The table holds electron affinity and band gap for 9 films with (010) faces. The values come from PBEsol calculations run in GPAW.

```json
[
  {"crystal": "CoAs2(010)", "crystal structure": "P2_1/c", "film": "5.8 Å", "electron affinity (eV)": 4.697, "band gap (eV)": 0.23},
  {"crystal": "Al4Sb3As(010)", "crystal structure": "Cm", "film": "10.7 Å", "electron affinity (eV)": 4.507, "band gap (eV)": 0.47},
  {"crystal": "Si3Ge4C(010)", "crystal structure": "Cm", "film": "3.8 Å", "electron affinity (eV)": 4.472, "band gap (eV)": 0.48},
  {"crystal": "Ge3Sn3Te3SeS2(010)", "crystal structure": "Cm", "film": "18.6 Å", "electron affinity (eV)": 4.109, "band gap (eV)": 0.49},
  {"crystal": "Pt2Se3S(010)", "crystal structure": "Cm", "film": "3.7 Å", "electron affinity (eV)": 4.266, "band gap (eV)": 0.77},
  {"crystal": "Al6As5P(010)", "crystal structure": "Cm", "film": "18.0 Å", "electron affinity (eV)": 4.533, "band gap (eV)": 0.87},
  {"crystal": "Pb5SeS4(010)", "crystal structure": "Immm", "film": "11.9 Å", "electron affinity (eV)": 3.427, "band gap (eV)": 1.00},
  {"crystal": "AgBi2S3Br(010)", "crystal structure": "P2_1/m", "film": "10.0 Å", "electron affinity (eV)": 4.192, "band gap (eV)": 1.09},
  {"crystal": "NaLiAl2Se4(010)", "crystal structure": "C222_1", "film": "9.6 Å", "electron affinity (eV)": 3.480, "band gap (eV)": 1.12}
]
```

Where the electron affinity is larger, the band gap is mostly smaller. An exception: Al6As5P(010), with electron affinity 4.533 eV, has a band gap of 0.87 eV, while Si3Ge4C(010), with electron affinity 4.472 eV, has 0.48 eV. So Al6As5P(010) has the larger electron affinity, but its band gap is larger.